I ran PBE calculations in FLEUR MaX-R8.1 for 15 crystals of three elements, and the table gives their densities of states near the Fermi level. For the structures, I used the result of a relaxation with r2SCAN done before these runs. Unlike the other columns, the mean atomic mass follows from the formula alone and needs no calculation.

```
crystal           DOS within 0.2 eV of the Fermi level (states/eV per atom)  mean atomic mass (u)
Ru2SiGe (P4/mmm)                                                       0.17                    76
Zr2SiGe (Immm)                                                         0.43                    71
NaAg3H4 (Pmmm)                                                         0.07                    44
TaNbN2 (C2/m)                                                          0.32                    75
WSiGe (I4mm)                                                           0.15                    95
TaNb2C3 (Immm)                                                         0.34                    67
Zn2BiBr (R-3m)                                                         0.30                   105
Ti2TaN3 (R32)                                                          0.76                    53
TaSiC (P3_212)                                                         0.33                    74
Ag3Pd3Sn2 (Pmm2)                                                       0.40                   110
SrGaAg2 (R-3m)                                                         0.50                    93
ZrTi3Si4 (Pm)                                                          0.31                    43
ZrHfC2 (R-3m)                                                          0.15                    73
NaAlAg3 (P6/mmm)                                                       0.26                    75
TaSiC2 (P-6m2)                                                         0.42                    58
```

The highest density of states near the Fermi level in the table belongs to Ti2TaN3 (0.76 states/eV per atom), the lowest to NaAg3H4 (0.07 states/eV per atom). I see no clear connection between the mean atomic mass and the density of states near the Fermi level of these crystals. I split the table into the 5 crystals that contain tantalum and the others. The mean density of states near the Fermi level is 0.43 states/eV per atom in the first group and 0.27 states/eV per atom in the second.